VASP 6.6.1 was used with AM05 to calculate density and mean nearest-neighbour distance. The calculations cover 15 crystals of space group P-3m1. The table below gives the results. The mean atomic mass is fixed by the composition. The calculations play no part in it.

| crystal | density (g/cm³) | mean nearest-neighbour distance (Å) | mean atomic mass (u) |
|---|---|---|---|
| Na2LiFeF6 | 2.8 | 2.0420 | 22.28 |
| K2LiFeF6 | 2.9 | 2.1433 | 25.50 |
| Rb2LiFeF6 | 3.6 | 2.1690 | 34.77 |
| Mg3Sb2 | 4.1 | 2.8806 | 63.29 |
| SrCd2P2 | 5.3 | 2.7171 | 74.88 |
| LiYCu2P2 | 5.4 | 2.4391 | 47.48 |
| Ge3C | 5.5 | 2.0982 | 57.48 |
| Ba3SrNb2O9 | 5.8 | 2.1704 | 55.29 |
| SrCd2Sb2 | 6.2 | 2.9690 | 111.19 |
| LiTl2FeF6 | 6.2 | 2.1630 | 58.55 |
| ZnCoTe2 | 8.1 | 2.6153 | 94.88 |
| Cu5PdSn6 | 8.5 | 2.5973 | 94.70 |
| MnAg2N2 | 8.6 | 2.1638 | 59.74 |
| HfMo2N3 | 11.1 | 2.1562 | 68.74 |
| HfW2N3 | 15.8 | 2.1547 | 98.03 |

The highest density in the table is that of HfW2N3, 15.8 g/cm³. The lowest is that of Na2LiFeF6, 2.8 g/cm³. As a rule, the mean atomic mass is higher in crystals whose density is higher.

Compare HfMo2N3 with SrCd2Sb2. The density is 11.1 g/cm³ for HfMo2N3 and 6.2 g/cm³ for SrCd2Sb2, so it is higher for HfMo2N3. The mean atomic mass is 68.74 u for HfMo2N3 and 111.19 u for SrCd2Sb2, which is lower for HfMo2N3. Although the atoms of SrCd2Sb2 are heavier than those of HfMo2N3, SrCd2Sb2 has the lower density. This follows from the larger room its atoms occupy, with a volume per atom of 29.992 Å³ against 10.273 Å³. The comparison of Ba3SrNb2O9 with Mg3Sb2 gives another exception. Ba3SrNb2O9 reaches the higher density of the two, with 5.8 g/cm³ for Ba3SrNb2O9 and 4.1 g/cm³ for Mg3Sb2. For mean atomic mass, the value of Ba3SrNb2O9 is lower, with 55.29 u for Ba3SrNb2O9 and 63.29 u for Mg3Sb2. Density is mean atomic mass over volume per atom. Mg3Sb2 has the heavier atoms, so its lower density comes from its volume. Each atom of Mg3Sb2 occupies 25.894 Å³ on average, and each atom of Ba3SrNb2O9 occupies 15.894 Å³. Of the crystals in the table, 3 contain nitrogen. Their mean density is 11.8 g/cm³. For the rest the mean is 5.4 g/cm³.